Calculated outward shift of the neighbours, density of states near the Fermi level and maximum shift of a host atom for point defects in crystals that contain tantalum

For 17 point defects in crystals that contain tantalum, outward shift of the neighbours, density of states near the Fermi level and maximum shift of a host atom were calculated with r2SCAN in the unnamed code. The table sums up what came out.

```
crystal,crystal structure,defect,mean outward shift of neighbours (Å),DOS within 0.4 eV of the Fermi level (states/eV per atom),max. shift of a host atom (Å)
Ta5NbN6,Pm,"Nb-on-Ta antisite (site 5 of 5), cell of 24 atoms",0.01,0.1,0.018
TaNbN2,P-6m2,"Nb-on-Ta antisite, cell of 48 atoms",0.02,0.2,0.017
Ta3B4,Immm,"B vacancy (3-fold site), cell of 34 atoms",0.01,0.2,0.035
HfTaNb4N6,Amm2,"Ta-on-Nb antisite (site 1 of 4), cell of 24 atoms",-0.02,0.3,0.017
ZrTa2Nb3N6,Cm,"N vacancy (next to 3 Nb and 3 Ta), cell of 35 atoms",-0.01,0.3,0.042
Ta3NbC4,Cmmm,"Nb-on-Ta antisite (site 1 of 2), cell of 32 atoms",0.02,0.3,0.017
TaNb2C3,P2/m,"C vacancy (site 2 of 4), cell of 23 atoms",0.06,0.3,0.076
TaNbW2S8,–,"Ta-on-W antisite, sheet, cell of 36 atoms",0.04,0.4,0.068
TaNbSi2C4,P3m1,"C vacancy (next to 3 Si and 1 Ta), cell of 31 atoms",-0.12,0.4,0.330
Ta3CN2,R32,"N vacancy, cell of 23 atoms",0.02,0.4,0.031
Ta3V3B4,P2/m,"B vacancy (site 1 of 2), cell of 29 atoms",0.12,0.4,0.124
Ta2WMoC4,Amm2,"C vacancy (next to 1 Mo, 3 Ta and 2 W), cell of 23 atoms",0.04,0.5,0.045
Ti2TaVSi4,Pmm2,"Si-on-Ti antisite (next to 8 Si and 4 V), cell of 32 atoms",-0.01,0.5,0.171
Ti3Ta2Si3,Ama2,"Ti-on-Ta antisite (15-fold site), cell of 32 atoms",0.00,0.7,0.036
ZrTaCu,I4mm,"Zr vacancy, cell of 26 atoms",-0.05,0.9,0.206
TaV2,cubic Laves,"V vacancy, cell of 23 atoms",-0.14,1.1,0.164
Ta6Nb,R-3,"Nb vacancy, cell of 34 atoms",-0.14,1.2,0.143
```

Averaged over the 3 crystals that contain silicon, the maximum shift of a host atom is 0.179 Å. The others average 0.072 Å. In most cases a higher density of states near the Fermi level goes along with a larger maximum shift of a host atom. The Ti-on-Ta antisite in Ti3Ta2Si3 goes against this: its density of states near the Fermi level is higher than that of the C vacancy in TaNbSi2C4 (0.7 states/eV per atom against 0.4 states/eV per atom), yet its maximum shift of a host atom is smaller (0.036 Å against 0.330 Å).